## Exercise: comparing volume per atom and density across crystals of space group R3m that contain antimony

For this exercise, 7 crystals of space group R3m that contain antimony were calculated with PBEsol in VASP 6.6.1, and the table gives their volume per atom and density. The mean atomic mass is not a result of the calculations. It follows directly from the chemical formula.

```
crystal      volume per atom (Å³)  density (g/cm³)  mean atomic mass (u)
B5SbAs4                    14.488              5.4                 47.55
Ga4SbP3                    22.047              4.6                 61.70
Al2Ga5SbAs6                23.669              4.9                 69.56
In4SbAsP2                  28.305              5.3                 89.74
GeSb2Te3Se                 27.707              6.7                111.13
Ga2In5Sb7                  32.928              5.6                111.85
Lu2NiPtSb2                 21.008             11.2                141.21
```

Looking down the density column, the largest value belongs to Lu2NiPtSb2 (11.2 g/cm³) and the smallest to Ga4SbP3 (4.6 g/cm³). As a rule, the mean atomic mass and the density rise together here, although the rule need not hold for every pair.

Not every pair follows this. Although Al2Ga5SbAs6 has a higher mean atomic mass than B5SbAs4 (69.56 u against 47.55 u), its density is lower (4.9 g/cm³ against 5.4 g/cm³). For Al2Ga5SbAs6, the heavier atoms would by themselves raise the density. Each atom, however, occupies more room than in B5SbAs4 (23.669 Å³ against 14.488 Å³), and this is why Al2Ga5SbAs6 ends up the less dense of the two. If we separate the 3 crystals that contain gallium from the rest, the mean density is 5.0 g/cm³ for the first group and 7.2 g/cm³ for the second.